Computed mean nearest-neighbour distance, effective electron mass and band gap across crystals that contain oxygen

For 14 crystals that contain oxygen, we calculated the mean nearest-neighbour distance, effective electron mass and band gap with LDA as implemented in the unnamed plane-wave code.

\begin{tabular}{lrrr}
\hline
crystal & mean nearest-neighbour distance (Å) & electron mass (mₑ) & band gap (eV) \\
\hline
ThSiO4 (I4\_1/amd) & 1.75 & 1.2 & 5.03 \\
TaNbO5 (Pmc2\_1) & 1.84 & 0.7 & 2.74 \\
RbVCrO6 (Imma) & 1.92 & 0.5 & 0.72 \\
LaYNb2O8 (C2) & 1.96 & 1.3 & 3.51 \\
ScAl2BiO6 (P4/mmm) & 1.96 & 0.6 & 2.00 \\
Mg2ZnCdO4 (P3m1) & 1.97 & 0.2 & 0.99 \\
BaHfTi2O7 (Imma) & 1.99 & 0.9 & 2.57 \\
LiTa2AgO6 (R32) & 2.00 & 0.6 & 1.91 \\
Ti2SnPb3O9 (Cm) & 2.01 & 1.2 & 2.24 \\
CaTiSeO2 (Pmm2) & 2.14 & 0.4 & 1.24 \\
La2YScO6 (Cm) & 2.18 & 1.6 & 3.45 \\
La3ScO6 (Cm) & 2.20 & 2.5 & 3.50 \\
La3YO6 (Cm) & 2.31 & 1.2 & 3.79 \\
LaBiTe2O (P4/nmm) & 2.70 & 0.2 & 0.47 \\
\hline
\end{tabular}

There is a tendency for the band gap to be larger where the effective electron mass is larger. La2YScO6 and ThSiO4 run against this tendency. La2YScO6 has the larger effective electron mass of the two (1.6 mₑ against 1.2 mₑ), yet its band gap is smaller (3.45 eV against 5.03 eV). The mean effective electron mass is 1.6 mₑ among the 3 crystals that contain scandium and 0.8 mₑ among the others.